We calculated volume per atom and band gap for 11 crystals of space group P4/mmm that contain bromine. The method was PBE and the program was SIESTA 5.4.2. The results are collected in the table below.

| crystal | volume per atom (Å³) | band gap (eV) |
|---|---|---|
| Cs2BrCl | 38.77 | 4.6 |
| Li2IBr | 24.18 | 4.5 |
| Na2BrF | 21.62 | 4.5 |
| Rb2BrCl | 34.04 | 4.2 |
| K2BrCl | 30.28 | 4.2 |
| K2HBr | 32.99 | 3.2 |
| SrLi4S2Br2 | 24.16 | 2.7 |
| Sc2BiBrO4 | 18.79 | 2.4 |
| Ag2BrCl | 21.68 | 0.2 |
| MgCuPBr | 19.25 | 0.0 |
| MgVPBr | 19.53 | 0.0 |

Cs2BrCl has the largest volume per atom in the table, 38.77 Å³. At the other end, Sc2BiBrO4 has the smallest volume per atom, 18.79 Å³. On the whole, a larger band gap goes with a larger volume per atom in this table. A few crystals may not follow this. Na2BrF and K2HBr go against this tendency. Na2BrF has the larger band gap of the two (4.5 eV and 3.2 eV), but its volume per atom of 21.62 Å³ is smaller than that of K2HBr, which is 32.99 Å³. Li2IBr and Rb2BrCl also go against the tendency. With 4.5 eV, the band gap of Li2IBr is larger than the 4.2 eV of Rb2BrCl. Its volume per atom, however, is smaller, at 24.18 Å³ compared with 34.04 Å³. Averaged over the 4 crystals that contain chlorine, the volume per atom is 31.19 Å³. Averaged over all other crystals, it is 22.93 Å³.

The volumes here come from PBE. Such volumes are usually a little too large, so the densities are a little too low. Calculations of this kind do not show whether all of these crystals can be made. Some of them exist only on paper.